### The surface energy, mean nearest-neighbour distance and ionisation energy of some films with (100) faces

For 13 films with (100) faces, we worked out the surface energy, mean nearest-neighbour distance and ionisation energy. The method was PBEsol, and the program was the unnamed code. The table shows the values.

```
crystal,crystal structure,film,surface energy (J/m²),mean nearest-neighbour distance (Å),ionisation energy (eV)
AlGa2N3(100),Imm2,6.3 Å,2.089,1.8533,5.833
MgSb2O6(100),P4_2/mnm,9.4 Å,1.296,1.9662,8.191
RhP2(100),P2_1/c,15.8 Å,1.276,2.2317,5.281
AlCu2BS4(100),I-4,7.6 Å,1.217,2.0181,5.610
NbAlO4(100),P2_1,4.9 Å,1.073,1.8382,7.604
Sr5TeSe4(100),I4/m,14.9 Å,0.537,3.0374,4.406
In5Sb2P3(100),I-4m2,8.7 Å,0.521,2.5916,4.686
Sn2Pb3Te4Se(100),I4mm,6.7 Å,0.441,2.8767,4.278
Cu2GeS3(100),Imm2,7.5 Å,0.416,2.2087,5.174
Zn5TeSe2S2(100),Imm2,8.0 Å,0.394,2.3560,5.235
MgZn2Te3(100),Imm2,6.5 Å,0.353,2.6153,5.352
SrS3(100),Aea2,10.1 Å,0.322,2.2925,4.463
Cs2NF(100),Imm2,7.4 Å,-0.123,2.5485,4.096
```

There is a trend in the table. Crystals with a larger mean nearest-neighbour distance tend to have a lower ionisation energy. The trend does not hold for MgZn2Te3(100) and SrS3(100). MgZn2Te3(100) has a mean nearest-neighbour distance of 2.6153 Å and SrS3(100) one of 2.2925 Å. Still, the ionisation energy of MgZn2Te3(100) is higher: 5.352 eV against 4.463 eV.

The same happens with Sr5TeSe4(100) and Cs2NF(100). Sr5TeSe4(100) has a larger mean nearest-neighbour distance than Cs2NF(100), 3.0374 Å compared with 2.5485 Å. Its ionisation energy is higher, though: 4.406 eV compared with 4.096 eV. The 3 crystals that contain aluminium have a mean ionisation energy of 6.349 eV. For the rest, the mean is 5.116 eV. The highest ionisation energy belongs to MgSb2O6(100), with 8.191 eV. The lowest ionisation energy belongs to Cs2NF(100), with 4.096 eV. A similar mean nearest-neighbour distance does not mean a similar ionisation energy. AlGa2N3(100) and NbAlO4(100) have 1.8533 Å and 1.8382 Å for mean nearest-neighbour distance. For ionisation energy they have 5.833 eV and 7.604 eV.